## Calculated minimum direct gap, electron affinity, surface energy and ionisation energy for films with (11-20) faces

Each row is one of 11 films with (11-20) faces, with its calculated minimum direct gap, electron affinity, surface energy and ionisation energy. The method was PBEsol, and the program was VASP.

| crystal | crystal structure | film | minimum direct gap (eV) | electron affinity (eV) | surface energy (J/m²) | ionisation energy (eV) |
|---|---|---|---|---|---|---|
| NaS(11-20) | P6_3/mmc | 6.7 Å | 1.32 | 2.81 | 0.436 | 4.09 |
| GaAlAs2(11-20) | R3m | 4.0 Å | 1.81 | 3.79 | 0.621 | 5.44 |
| GaInSbN(11-20) | P3m1 | 3.9 Å | 1.37 | 3.59 | 0.248 | 4.96 |
| Zn3BeSeS3(11-20) | P3m1 | 3.7 Å | 3.39 | 2.98 | 0.330 | 6.37 |
| Zn4CdTe5(11-20) | R3m | 4.3 Å | 2.27 | 3.11 | 0.257 | 5.38 |
| TiSiC2(11-20) | R3m | 7.9 Å | 0.81 | 3.63 | 2.121 | 4.30 |
| Mg2Zn3Se2S3(11-20) | R3m | 3.9 Å | 2.92 | 3.37 | 0.390 | 6.28 |
| B2SbAs(11-20) | R3m | 8.9 Å | 0.49 | 4.70 | 1.370 | 4.90 |
| GaBN2(11-20) | R3m | 8.6 Å | 2.13 | 3.26 | 0.925 | 5.32 |
| BiSbTe(11-20) | P3m1 | 6.6 Å | 0.46 | 4.06 | 0.416 | 4.43 |
| AlGa2SbP2(11-20) | P3m1 | 4.0 Å | 1.69 | 3.73 | 0.556 | 5.40 |

The ionisation energy ranges from 4.09 eV for NaS(11-20) to 6.37 eV for Zn3BeSeS3(11-20). Crystals with a higher ionisation energy tend to have a larger minimum direct gap. One exception is GaAlAs2(11-20). Its ionisation energy is higher than that of Zn4CdTe5(11-20), 5.44 eV against 5.38 eV. Yet its minimum direct gap is smaller, 1.81 eV against 2.27 eV.